### Calculated density of states near the Fermi level and maximum atomic spin moment of crystals that contain selenium

We calculated the density of states near the Fermi level and maximum atomic spin moment of 12 crystals that contain selenium using WC as implemented in FLEUR, and the results are collected in the following table. The crystal structures used in these calculations had previously been relaxed at the PBEsol level.

```
crystal   structure  DOS within 0.2 eV of the Fermi level (states/eV per atom)  max. spin moment of an atom (μB)
KTiSe2          R3m                                                      0.483                               0.7
Pr2SeO2       P-3m1                                                      3.375                               1.9
Li2CrSe2      P-4m2                                                      0.413                               3.4
VCuSeS         Pmm2                                                      0.397                               1.8
VCuTeSe        Pmm2                                                      0.448                               1.8
CrSe      NiAs type                                                      0.883                               2.7
EuSe      rock salt                                                      1.720                               6.7
MnCr3Se4       P2/m                                                      0.615                               3.7
Cr2Se3          R-3                                                      0.100                               2.5
Ni2SeO       P4/mmm                                                      0.879                               0.7
HfVSe4         Cmmm                                                      0.651                               1.3
Cr2SeS         P3m1                                                      0.592                               3.5
```

In this set of crystals, knowing the density of states near the Fermi level gives little indication of the maximum atomic spin moment.